Minimum direct gaps of crystals that contain nitrogen

Calculations with PBEsol in SIESTA gave the minimum direct gaps of 18 crystals that contain nitrogen, which are collected in the table. Structural relaxation had been carried out earlier with LDA, not with the method of these calculations. Unlike the other columns, the mean atomic mass was not calculated but derived from the formula.

```
crystal       structure  mean atomic mass (u)  minimum direct gap (eV)
Lu3In2N5           C2/m                  82.5                    1.532
GaIn5N6            P31m                  60.7                    0.151
AlIn5N6            P31m                  57.1                    0.449
In5BN6             P31m                  55.7                    0.300
GaInN2             P3m1                  53.1                    0.411
Hf3Si3N8             R3                  52.3                    2.711
HfSi2GeSn2N8         Pm                  46.9                    1.767
InAlN2             P3m1                  42.5                    0.867
AlGa4InN6            Cm                  42.1                    1.766
InBN2              P3m1                  38.4                    0.460
Al2GaInN4           I-4                  36.8                    2.354
AlGa2N3            P3m1                  34.7                    2.682
Zr3Si3N8             R3                  33.6                    2.403
Al3InN4           Pm-3m                  31.5                    3.371
Si3Ge3N8             R3                  29.6                    3.393
Si2GeN4          P2_1/m                  26.4                    3.876
Al5BPN5            P3m1                  20.6                    1.650
AlB5N6               Cm                  13.8                    5.528
```

A larger minimum direct gap mostly goes together with a lower mean atomic mass in this table. Hf3Si3N8 and Al5BPN5 do not follow the tendency. The minimum direct gap is 2.711 eV for Hf3Si3N8 and 1.650 eV for Al5BPN5, so larger for Hf3Si3N8, while the mean atomic mass of Hf3Si3N8 (52.3 u) is higher than that of Al5BPN5 (20.6 u). Of the crystals listed, 10 contain indium. Their mean minimum direct gap is 1.166 eV, while that of the others is 3.001 eV. These results say nothing about whether every crystal listed can be synthesised. Several exist only on paper.